Crystals of space group P3m1: volume per atom, density of states near the Fermi level and density

Below are the volume per atom, density of states near the Fermi level and density of 10 crystals of space group P3m1. All values were calculated at the PBEsol level with VASP.

\begin{tabular}{lrrr}
\hline
crystal & volume per atom (Å³) & DOS within 0.2 eV of the Fermi level (states/eV per atom) & density (g/cm³) \\
\hline
CoNiPd2 & 12.72 & 1.236 & 10.787 \\
CoPd2W2Si4 & 14.92 & 0.597 & 9.299 \\
Ta2CrWP4 & 14.30 & 0.509 & 10.471 \\
NbCr2MoN4 & 9.06 & 0.491 & 7.991 \\
Pd3Pt2Ge2Sn3 & 19.75 & 0.462 & 10.179 \\
HfW2CN2 & 10.60 & 0.433 & 15.298 \\
HfNbCrN3 & 10.09 & 0.360 & 10.027 \\
GaIn2SbN4 & 15.12 & 0.228 & 6.551 \\
MnCdO2 & 14.56 & 0.132 & 5.685 \\
SiGe3Sn2 & 26.16 & 0.056 & 5.115 \\
\hline
\end{tabular}

- The highest density of states near the Fermi level in the table belongs to CoNiPd2 (1.236 states/eV per atom), and the lowest to SiGe3Sn2 (0.056 states/eV per atom).
- The density of states near the Fermi level and the density broadly rise together. Crystals with a higher density of states near the Fermi level mostly also have a higher density.
- An exception is CoPd2W2Si4: its density of states near the Fermi level (0.597 states/eV per atom) is higher than that of HfW2CN2 (0.433 states/eV per atom), yet its density (9.299 g/cm³) is lower than that of HfW2CN2 (15.298 g/cm³).
- NbCr2MoN4 and HfNbCrN3 do not follow the tendency either. For NbCr2MoN4 the density of states near the Fermi level is higher (0.491 states/eV per atom, as opposed to 0.360 states/eV per atom for HfNbCrN3), whereas its density is lower, 7.991 g/cm³ compared with 10.027 g/cm³.